# Product of resistivity and mean free path and basal-plane Drude plasma energy of crystals of two elements

The table below lists the product of resistivity and mean free path and basal-plane Drude plasma energy of 8 crystals of two elements, all calculated with PBE in FLEUR MaX-R8.1. These values rest on structures that had already been relaxed with a different method, PBEsol.

```
crystal,structure,resistivity × mean free path (×10⁻¹⁶ Ω m²),basal-plane Drude plasma energy (eV)
RhIr,P4/mmm,3.636,9.956
NbIr,P4/mmm,5.708,7.989
TiH2,I4/mmm,15.139,3.122
ZnPt,P4/mmm,10.408,6.764
LiPt,WC type,9.634,8.050
NbRh,P4/mmm,5.632,7.659
ZnPt,WC type,7.445,7.076
AgPd,P4/mmm,9.139,7.135
```

As a rule, the basal-plane Drude plasma energy falls as the product of resistivity and mean free path rises in this table. Not every pair fits. With a product of resistivity and mean free path of 9.634 ×10⁻¹⁶ Ω m², LiPt is ahead of NbRh at 5.632 ×10⁻¹⁶ Ω m², but its basal-plane Drude plasma energy of 8.050 eV is higher than the 7.659 eV of NbRh. TiH2 tops the list for product of resistivity and mean free path with 15.139 ×10⁻¹⁶ Ω m², while RhIr comes last with 3.636 ×10⁻¹⁶ Ω m².